## The band gap and volume per atom of crystals that contain tellurium

For 15 crystals that contain tellurium, the following table gives the band gap and volume per atom as calculated with RPBE in VASP.

```
crystal       structure  band gap (eV)  volume per atom (Å³)
Mg4TeSe3            R3m            1.6                 29.57
WMo2TeO12            P4            0.5                 14.03
Cu2Te              C2/c            0.4                 26.13
Cd2TeSe            P3m1            0.3                 34.56
Cu2Te      antifluorite            0.0                 20.38
Cu2Te              Imm2            0.0                 22.89
Cu2Te          I4_1/amd            0.0                 22.00
Hg2TeSe            P3m1            0.0                 35.45
Sn2TeS           P4/mmm            0.0                 30.29
CdTe          rock salt            0.0                 30.03
Zr6FeTe2          P-62m            0.0                 21.67
MoTeO6             P4cc            0.0                 13.88
HfWTe8             P422            0.0                 31.87
PdTe2         CdI2 type            0.0                 26.25
Zr6NiTe2          P-62m            0.0                 21.79
```

Hg2TeSe has the largest volume per atom in the table, 35.45 Å³, and MoTeO6 has the smallest, 13.88 Å³. Comparing the band gap with the volume per atom, we see no consistent pattern in this table.